# The change in volume per atom and substitution energy of point defects in crystals that contain molybdenum, calculated

This table holds change in volume per atom and substitution energy of 14 point defects in crystals that contain molybdenum, all worked out by calculation in MACE 0.3.16 with MACE-MPA-0+D3(BJ).

| crystal | crystal structure | defect | change in volume (%) | substitution energy (eV) |
|---|---|---|---|---|
| Mo2Se3S | P3m1 | As-doped, cell of 24 atoms | -0.740 | 1.2 |
| Mo4Te3S5 | P3m1 | V-doped, cell of 48 atoms | -0.266 | -0.1 |
| Mo4Se7S | P3m1 | P-doped, cell of 36 atoms | -0.696 | 1.1 |
| Mo2TeSeS2 | P3m1 | P-doped, cell of 24 atoms | -1.128 | 1.2 |
| WMo3Se2S6 | Pmm2 | Bi-doped, cell of 24 atoms | 1.574 | 1.7 |
| MoTeS | P-3m1 | Se-doped, cell of 24 atoms | 1.110 | 0.3 |
| WMoSe4 | Pmma | P-doped, cell of 24 atoms | -1.154 | 1.1 |
| W3MoSe8 | P-6m2 | Te-doped, cell of 36 atoms | 0.986 | 0.8 |
| WMoSe2S2 | P3m1 | Sc-doped, cell of 24 atoms | 1.671 | -0.6 |
| Mo4TeSe5S2 | P3m1 | P-doped, cell of 36 atoms | -0.115 | 1.6 |
| WMo3Te2Se6 | P3m1 | I-doped, cell of 36 atoms | 1.113 | 0.4 |
| MoSe2 | P6_3/mmc | Cl-doped, cell of 24 atoms | 0.616 | 0.1 |
| Mo2TeSe2S | P3m1 | As-doped, cell of 36 atoms | -1.272 | 0.2 |
| Mo2SeS3 | P-3m1 | Bi-doped, cell of 36 atoms | 1.280 | 1.6 |

The substitution energy and the change in volume per atom appear unrelated across this table. Among the crystals, the 5 that contain tungsten average 0.838 % in change in volume per atom. The others average -0.135 %. The change in volume per atom ranges from -1.272 % for As-doped Mo2TeSe2S to 1.671 % for Sc-doped WMoSe2S2. The energies refer to neutral defects and to exchange of atoms with the pure elements.